# Table of volume per atom, band gap and density for crystals that contain oxygen

Below are 8 crystals that contain oxygen with their volume per atom, band gap and density. All values were calculated with PBEsol using the unnamed code.

| crystal | volume per atom (Å³) | band gap (eV) | density (g/cm³) |
|---|---|---|---|
| InAg3O2 (Cmme) | 17.98 | 0.0 | 7.24 |
| LiMoBiO6 (Imma) | 15.80 | 1.4 | 4.76 |
| MgVO3 (Cmcm) | 13.86 | 0.9 | 2.95 |
| TaNbSb2O10 (Pm) | 13.78 | 1.3 | 5.83 |
| BaSrTiNbO6 (P4/nmm) | 12.74 | 0.0 | 6.02 |
| HfNb3O8 (P-42m) | 10.62 | 0.0 | 7.63 |
| TiNi4GeO8 (F-43m) | 9.97 | 0.5 | 5.75 |
| BeO (zinc blende) | 6.85 | 6.7 | 3.03 |

There is a general tendency here: the density is mostly lower where the band gap is larger. Not every pair fits. The band gap of LiMoBiO6 is larger than that of MgVO3 (1.4 eV against 0.9 eV), and still the density of LiMoBiO6 is higher (4.76 g/cm³ against 2.95 g/cm³).